**Lattice parameter c and elastic constant C11 of crystals of space group P6_3/m**

Using UPET with PET-OMAD-S, we obtained the lattice parameter c and elastic constant C11 of 6 crystals of space group P6_3/m, listed in the table below.

```
crystal  c (Å)  C11 (GPa)
InMo3S3  4.436      36.40
LaCl3    4.382      42.65
Si3Sb4   4.170      43.53
Sn3N4    3.435     152.16
Ge3N4    3.084     293.04
Si3N4    2.913     394.87
```

The elastic constant C11 spans from 36.40 GPa for InMo3S3 to 394.87 GPa for Si3N4. Ordering the crystals by elastic constant C11 gives precisely the opposite sequence to ordering them by lattice parameter c.